## Calculated maximum instantaneous d-shell moment, maximum lasting d-shell moment, Sommerfeld coefficient and quasiparticle mass enhancement of crystals of three elements

For 19 crystals of three elements, the maximum instantaneous d-shell moment, maximum lasting d-shell moment, Sommerfeld coefficient and quasiparticle mass enhancement come from calculations with PBEsol+DMFT in w2dynamics. The table collects them. Before these calculations, the structures had been relaxed with r2SCAN. The calculations assume a paramagnet at 600 K.

| crystal | structure | max. instantaneous moment of a d shell (μB) | max. lasting moment of a d shell (μB) | Sommerfeld coefficient γ (mJ/(K²·mol of atoms)) | mass enhancement |
|---|---|---|---|---|---|
| Ta3NbC5 | Cm | 1.6 | 0.1 | 0.854 | 1.008 |
| TiTa3C4 | Pm-3m | 1.5 | 0.1 | 0.738 | 1.024 |
| NbW2Si6 | Fmmm | 1.7 | 0.1 | 0.646 | 1.030 |
| Al4CuMo | I4/mmm | 1.7 | 0.0 | 0.374 | 1.034 |
| HfNb2C3 | P-3m1 | 1.7 | 0.1 | 0.685 | 1.039 |
| TaNbN2 | Pmm2 | 1.6 | 0.1 | 0.082 | 1.040 |
| NiAu5Sn6 | R-3 | 0.9 | 0.0 | 0.902 | 1.046 |
| TiTaSi4 | Amm2 | 1.6 | 0.1 | 1.129 | 1.049 |
| TiTaSi2 | Pmc2_1 | 1.6 | 0.1 | 1.177 | 1.079 |
| SrNi2O6 | P-31m | 1.3 | 0.1 | 2.859 | 1.089 |
| Ti2CN | Pnnm | 1.5 | 0.1 | 1.028 | 1.094 |
| Sc2TiN3 | P-3m1 | 1.4 | 0.1 | 0.538 | 1.118 |
| TaCuRu2 | Heusler | 1.5 | 0.1 | 3.527 | 1.131 |
| TiTaRu2 | Heusler | 1.6 | 0.1 | 2.199 | 1.148 |
| VSiC2 | R3m | 1.7 | 0.2 | 1.554 | 1.196 |
| Co3PtSi4 | R3 | 1.3 | 0.1 | 1.363 | 1.222 |
| TiV3Cr8 | P-4m2 | 2.0 | 0.3 | 2.779 | 1.270 |
| Sr2RuO4 | I4/mmm | 1.7 | 0.8 | 2.668 | 1.941 |
| SrCu3O4 | Cmmm | 0.9 | 0.5 | 3.180 | 3.433 |

At the top of the range in Sommerfeld coefficient is TaCuRu2, with 3.527 mJ/(K²·mol of atoms). At the bottom is TaNbN2, with 0.082 mJ/(K²·mol of atoms). In general, a larger Sommerfeld coefficient goes with a larger quasiparticle mass enhancement.

Ta3NbC5 and TaNbN2 go against this. Ta3NbC5 has a larger Sommerfeld coefficient (0.854 mJ/(K²·mol of atoms) against 0.082 mJ/(K²·mol of atoms)), yet its quasiparticle mass enhancement is smaller (1.008 against 1.040). The 3 crystals that contain strontium have a mean Sommerfeld coefficient of 2.902 mJ/(K²·mol of atoms). The others have a mean of 1.223 mJ/(K²·mol of atoms).